### Calculated density, Fermi velocity and mean nearest-neighbour distance for elemental crystals

What follows are calculated density, Fermi velocity and mean nearest-neighbour distance for 12 elemental crystals. I did the calculations in Quantum ESPRESSO 7.5 at the PBE+D3 level.

```
crystal    density (g/cm³)  mean Fermi velocity (×10⁵ m/s)  mean nearest-neighbour distance (Å)
Al (fcc)             2.792                          14.930                                 2.83
Ag (fcc)            10.606                          14.169                                 2.88
Sb (fcc)             7.579                          13.787                                 3.35
Ag (bcc)            10.503                          13.738                                 2.81
Au (fcc)            19.044                          13.459                                 2.90
Ag (R-3m)           10.563                          13.018                                 2.88
Cu (fcc)             9.373                          10.918                                 2.52
Cu (bcc)             9.375                          10.882                                 2.45
Cu (hcp)             9.344                           9.997                                 2.51
Mg (hcp)             1.832                           9.928                                 3.14
Se (C2/m)            5.816                           6.149                                 2.68
Sr (hcp)             2.677                           2.617                                 4.23
```

There is no pattern I can make out linking mean nearest-neighbour distance to density for these crystals.